Below are 9 single layers. Their work function and maximum atomic spin moment come from calculations with PBE, run in the unnamed plane-wave code.

| crystal | work function (eV) | max. spin moment of an atom (μB) |
|---|---|---|
| TiCl3 | 5.174 | 0.78 |
| CuBr2 | 5.984 | 0.37 |
| VClO | 5.275 | 1.51 |
| Ni2CuI6 | 5.386 | 1.17 |
| Cr3PtSe8 | 5.494 | 2.45 |
| CdFeBr4 | 5.348 | 3.49 |
| FeBr2 | 5.200 | 3.48 |
| NiPSe2S | 4.988 | 1.16 |
| TaVMo2Se8 | 5.415 | 0.38 |

The maximum atomic spin moment does not follow the work function in any obvious way. Neither one rises or falls with the other across the table. Of all the crystals here, CuBr2 has the largest work function, with 5.984 eV. The smallest work function is found for NiPSe2S, with 4.988 eV.